A table of outward shift of the neighbours, defect formation energy and maximum shift of a host atom for point defects in crystals that contain indium

All the values in the table below come from calculations, not measurements: PBEsol in the unnamed code was used to work out the outward shift of the neighbours, defect formation energy and maximum shift of a host atom of 11 point defects in crystals that contain indium.

| crystal | crystal structure | defect | mean outward shift of neighbours (Å) | defect formation energy (eV) | max. shift of a host atom (Å) |
|---|---|---|---|---|---|
| InAg4 | P-6m2 | Ag vacancy (site 5 of 5), cell of 39 atoms | −0.03 | 1.059 | 0.06 |
| Y3ScAl4In4N12 | P3m1 | Y-on-In antisite (site 1 of 2), cell of 24 atoms | 0.03 | −3.925 | 0.08 |
| InAgSe2 | I-42d | Ag-on-In antisite, cell of 32 atoms | −0.04 | 1.985 | 0.10 |
| ScInN2 | Cm | N vacancy (site 3 of 6), cell of 35 atoms | −0.08 | 2.418 | 0.18 |
| Ga2In4As3P3 | Cm | P-on-Ga antisite (next to 1 As and 3 P), cell of 36 atoms | 0.00 | 2.198 | 0.21 |
| InCuSe2 | I-42d | In vacancy, cell of 31 atoms | −0.20 | 2.299 | 0.21 |
| In4PN3 | P-43m | P vacancy, cell of 31 atoms | −0.23 | 0.935 | 0.23 |
| GaInP2 | P3m1 | P-on-In antisite, cell of 36 atoms | −0.11 | 1.673 | 0.24 |
| In6As5P | P3m1 | As vacancy (site 4 of 5), cell of 35 atoms | −0.34 | 2.411 | 0.41 |
| GaIn3P4 | Cm | P vacancy (site 2 of 4), cell of 31 atoms | −0.32 | 2.390 | 0.42 |
| In3Cu8Sn | R3m | In vacancy (next to 12 Cu, 1 In and 3 Sn), cell of 35 atoms | −0.07 | 0.548 | 0.46 |

Broadly speaking, where the maximum shift of a host atom is larger, the outward shift of the neighbours is smaller. Compared with the P vacancy in In4PN3, the In vacancy in In3Cu8Sn has the larger maximum shift of a host atom (0.46 Å against 0.23 Å), yet its outward shift of the neighbours of −0.07 Å is larger than the −0.23 Å of the P vacancy in In4PN3. Splitting the table in two is useful here: the 5 crystals that contain phosphorus average −0.20 Å in outward shift of the neighbours, and the others average −0.07 Å.